Below are the defect formation energy, outward shift of the neighbours and maximum shift of a host atom of 11 point defects in crystals that contain tellurium. They were calculated with UPET 0.3.1, using PET-OMAD-S.

<table>
<tr><th>crystal</th><th>crystal structure</th><th>defect</th><th>defect formation energy (eV)</th><th>mean outward shift of neighbours (Å)</th><th>max. shift of a host atom (Å)</th></tr>
<tr><td>Ge2BiSbTe5</td><td>Cm</td><td>Sb-on-Bi antisite, cell of 36 atoms</td><td>0.18</td><td>-0.05</td><td>0.24</td></tr>
<tr><td>Sb4Te3Se3</td><td>C2/m</td><td>Te-on-Sb antisite (next to 4 Se and 2 Te), cell of 30 atoms</td><td>0.86</td><td>0.05</td><td>0.37</td></tr>
<tr><td>AgAuTe4</td><td>P2/c</td><td>Ag-on-Au antisite, cell of 24 atoms</td><td>0.30</td><td>0.05</td><td>0.05</td></tr>
<tr><td>ScInSb2Te6</td><td>–</td><td>Te vacancy (site 3 of 6), sheet, cell of 19 atoms</td><td>1.74</td><td>-0.03</td><td>0.39</td></tr>
<tr><td>SnPbTeSe</td><td>R3m</td><td>Pb vacancy, cell of 27 atoms</td><td>1.06</td><td>0.04</td><td>0.17</td></tr>
<tr><td>SnPb4Te3Se2</td><td>R3m</td><td>Pb vacancy (site 2 of 4), cell of 29 atoms</td><td>1.23</td><td>0.11</td><td>0.12</td></tr>
<tr><td>Zn3Cd3Te4S2</td><td>P3m1</td><td>Te-on-S antisite (next to 4 Cd), cell of 36 atoms</td><td>0.50</td><td>0.22</td><td>0.28</td></tr>
<tr><td>BiSbTe3</td><td>–</td><td>Te vacancy (next to 2 Bi and 1 Sb), sheet, cell of 19 atoms</td><td>1.25</td><td>-0.07</td><td>0.16</td></tr>
<tr><td>CdHg3Te4</td><td>Pmm2</td><td>Cd-on-Hg antisite (site 1 of 4), cell of 32 atoms</td><td>-0.48</td><td>0.00</td><td>0.01</td></tr>
<tr><td>Cu2HgSiTe4</td><td>I-42m</td><td>Si-on-Cu antisite, cell of 32 atoms</td><td>2.11</td><td>0.15</td><td>0.81</td></tr>
<tr><td>Sb4Te5Se</td><td>–</td><td>Te vacancy (site 1 of 3), sheet, cell of 19 atoms</td><td>1.38</td><td>-0.06</td><td>0.23</td></tr>
</table>

Comparing outward shift of the neighbours with maximum shift of a host atom for these crystals gave no clear tendency in either direction. At 0.22 Å, the Te-on-S antisite in Zn3Cd3Te4S2 showed the largest outward shift of the neighbours of the table. The Te vacancy in BiSbTe3 showed the smallest outward shift of the neighbours, at -0.07 Å.

The pure elements served as the reservoir for exchanged atoms, and the defects were neutral.